We calculated band gap on the k-point mesh, formation energy and net spin moment per atom for 12 crystals that contain nickel with PBE+U in VASP, and the results are collected in the table below. A gap below 0.1 eV counts as zero.

\begin{tabular}{lrrr}
\hline
crystal & gap on the k-point mesh (eV) & formation energy (eV/atom) & net moment per atom (μB) \\
\hline
Rb4CoNi3F12 (R-3m) & 3.5 & -2.65 & 0.15 \\
RbVNiO4 (Pnma) & 3.1 & -2.01 & 0.00 \\
Co2NiP2O8 (P2\_1/c) & 3.1 & -2.15 & 0.00 \\
CoNi3Ge2O8 (Pmc2\_1) & 2.1 & -1.65 & 0.00 \\
Co5NiO8 (R3m) & 1.9 & -1.35 & 0.07 \\
CsNi2F7 (Cmmm) & 1.7 & -2.07 & 0.00 \\
SrNi4O7 (C2/c) & 1.4 & -1.22 & 0.00 \\
CaV3NiO10 (P-1) & 0.7 & -2.21 & 0.20 \\
Mn3NiP4O16 (Pm) & 0.0 & -2.33 & 0.54 \\
La4Ni3O10 (I4/mmm) & 0.0 & -2.72 & 0.23 \\
EuCd9Ni2 (P6/mmm) & 0.0 & -0.09 & 0.59 \\
Eu5Ni2B6 (R-3m) & 0.0 & -0.23 & 2.83 \\
\hline
\end{tabular}

In most cases a larger band gap on the k-point mesh goes along with a smaller net spin moment per atom. Compare Rb4CoNi3F12 with CsNi2F7: Rb4CoNi3F12 has the larger band gap on the k-point mesh, 3.5 eV against 1.7 eV, and still its net spin moment per atom is larger, 0.15 μB against 0.00 μB.

Co5NiO8 and SrNi4O7 do not follow the trend either. The band gap on the k-point mesh of Co5NiO8 is larger (1.9 eV versus 1.4 eV), while its net spin moment per atom is larger (0.07 μB versus 0.00 μB for SrNi4O7). For net spin moment per atom, the mean is 0.13 μB across the 8 crystals that contain oxygen and 0.89 μB across the others.